## Films with (110) faces, calculated band gap, surface energy and ionisation energy

Listed below are the band gap, surface energy and ionisation energy of 10 films with (110) faces. All values were obtained from calculations with PBEsol in GPAW with local orbitals.

| crystal | crystal structure | film | band gap (eV) | surface energy (J/m²) | ionisation energy (eV) |
|---|---|---|---|---|---|
| SnSiO4(110) | C222_1 | 15.3 Å | 2.53 | 0.44 | 8.2 |
| AgCl(110) | rock salt | 15.4 Å | 0.80 | 0.47 | 5.5 |
| Cd2SeS(110) | P4/mmm | 5.5 Å | 0.70 | 0.37 | 5.4 |
| InAs(110) | zinc blende | 12.9 Å | 0.62 | 0.59 | 4.8 |
| In2TeS(110) | Pmn2_1 | 7.8 Å | 0.76 | 0.28 | 5.3 |
| GaCuSe2(110) | I-42d | 7.9 Å | 1.15 | 0.52 | 5.0 |
| BeSe(110) | zinc blende | 5.4 Å | 3.64 | 0.84 | 6.0 |
| GaSb(110) | zinc blende | 17.3 Å | 0.46 | 0.58 | 4.4 |
| MgCdS2(110) | P4/mmm | 10.6 Å | 0.43 | 0.49 | 5.0 |
| MgSe(110) | zinc blende | 4.2 Å | 3.28 | 0.50 | 6.6 |

Crystals with a larger band gap mostly have a higher ionisation energy as well. An exception is found in GaCuSe2(110) and Cd2SeS(110): GaCuSe2(110) has the larger band gap of the two (1.15 eV against 0.70 eV), yet its ionisation energy is lower than that of Cd2SeS(110) (5.0 eV against 5.4 eV). The tendency is also not followed by BeSe(110) and SnSiO4(110). For BeSe(110), the band gap (3.64 eV) is larger than for SnSiO4(110) (2.53 eV), but the ionisation energy (6.0 eV) is lower than for SnSiO4(110) (8.2 eV). SnSiO4(110) is found to have the highest ionisation energy in the table (8.2 eV), while GaSb(110) has the lowest (4.4 eV).